# Films with (101) faces: calculated ionisation energy, electron affinity, mean nearest-neighbour distance and band gap

Below are 6 films with (101) faces. Their ionisation energy, electron affinity, mean nearest-neighbour distance and band gap come from PBEsol calculations carried out in Quantum ESPRESSO.

| crystal | crystal structure | film | ionisation energy (eV) | electron affinity (eV) | mean nearest-neighbour distance (Å) | band gap (eV) |
|---|---|---|---|---|---|---|
| SnO2(101) | rutile | 5.3 Å | 7.386 | 6.4 | 2.004 | 0.961 |
| ZrO2(101) | P4_2/nmc | 11.8 Å | 6.828 | 3.2 | 2.070 | 3.631 |
| TiO2(101) | P4_2/mnm | 9.9 Å | 6.751 | 4.6 | 1.838 | 2.138 |
| In2CdSe4(101) | I-42m | 15.5 Å | 5.701 | 4.9 | 2.565 | 0.830 |
| Hf2N2O(101) | I4/mmm | 3.7 Å | 5.262 | 2.3 | 1.983 | 2.940 |
| Cu2HgI4(101) | I-42m | 10.8 Å | 5.200 | 4.2 | 2.552 | 1.025 |

A larger electron affinity tends to go with a smaller band gap in this table. SnO2(101) and In2CdSe4(101) go against this tendency: SnO2(101) has the larger electron affinity (6.4 eV against 4.9 eV), yet its band gap, 0.961 eV, is larger than that of In2CdSe4(101), 0.830 eV. Among these crystals, In2CdSe4(101) has the smallest band gap, 0.830 eV, while that of ZrO2(101) is largest, 3.631 eV.